### Shear modulus and bulk modulus of crystals of space group Imm2

For 6 crystals of space group Imm2, the shear modulus and bulk modulus were calculated with Tersoff using LAMMPS 22 Jul 2025, and the results are given below.

| crystal | shear modulus (GPa) | bulk modulus (GPa) |
|---|---|---|
| SiC3 | 438.24 | 604 |
| Si3C | 89.70 | 145 |
| Si9C | 58.54 | 110 |
| SiGe | 56.10 | 86 |
| Si7Ge3 | 54.71 | 91 |
| Si9Ge | 52.69 | 95 |

The highest bulk modulus in the table belongs to SiC3, at 604 GPa, and the lowest to SiGe, at 86 GPa. A higher shear modulus is, as a rule, accompanied by a higher bulk modulus. SiGe and Si9Ge go against this tendency. The shear modulus of SiGe is higher (56.10 GPa against 52.69 GPa), yet its bulk modulus is lower: 86 GPa against 95 GPa. The mean bulk modulus is 286 GPa for the 3 crystals that contain carbon and 91 GPa for the others.